**Density, volume per atom and band gap in a set of crystals of space group P-3m1**

The following table gives the density, volume per atom and band gap for 15 crystals of space group P-3m1. The values are results of PBE+rVV10L calculations run in VASP 6.6.1. Unlike the other columns, the mean atomic mass is derived from the formula alone and not from the calculations.

| crystal | density (g/cm³) | mean atomic mass (u) | volume per atom (Å³) | band gap (eV) |
|---|---|---|---|---|
| HfMo2N3 | 10.8 | 68.74 | 10.6 | 0.000 |
| Cs2PdC2 | 4.5 | 79.25 | 29.3 | 1.668 |
| Zr2HfN3 | 9.4 | 67.16 | 11.9 | 0.000 |
| SrZn2Sb2 | 5.6 | 92.38 | 27.4 | 0.000 |
| SrZn2N2 | 6.0 | 49.28 | 13.7 | 0.454 |
| Hf2CrN3 | 11.8 | 75.17 | 10.6 | 0.000 |
| SrZn2P2 | 4.5 | 56.07 | 20.6 | 0.807 |
| Sc2Ge2Se5 | 4.9 | 70.00 | 23.7 | 0.759 |
| WMoN2 | 12.6 | 76.95 | 10.1 | 0.000 |
| ReSeS | 8.8 | 99.08 | 18.8 | 0.000 |
| MoTeSe | 7.2 | 100.84 | 23.1 | 0.494 |
| SrZn2As2 | 5.4 | 73.64 | 22.7 | 0.262 |
| Zr2TiN3 | 6.7 | 45.39 | 11.2 | 0.000 |
| MgH2O2 | 2.4 | 11.66 | 8.1 | 4.295 |
| AlGa2N3 | 6.2 | 34.74 | 9.2 | 1.489 |

Descending one group of the periodic table in the series SrZn2N2 0.454 eV, SrZn2P2 0.807 eV, SrZn2As2 0.262 eV, SrZn2Sb2 0.000 eV, the band gap follows no uniform direction. As a rule, though not without exceptions, a higher density is accompanied by a smaller band gap. Against this tendency, MoTeSe has a higher density than SrZn2Sb2 (7.2 g/cm³ and 5.6 g/cm³) but a larger band gap (0.494 eV and 0.000 eV). Another case of this kind concerns AlGa2N3 and SrZn2As2. The density of AlGa2N3, at 6.2 g/cm³, is higher than the 5.4 g/cm³ found for SrZn2As2. Nevertheless, its band gap is larger, with 1.489 eV compared with 0.262 eV.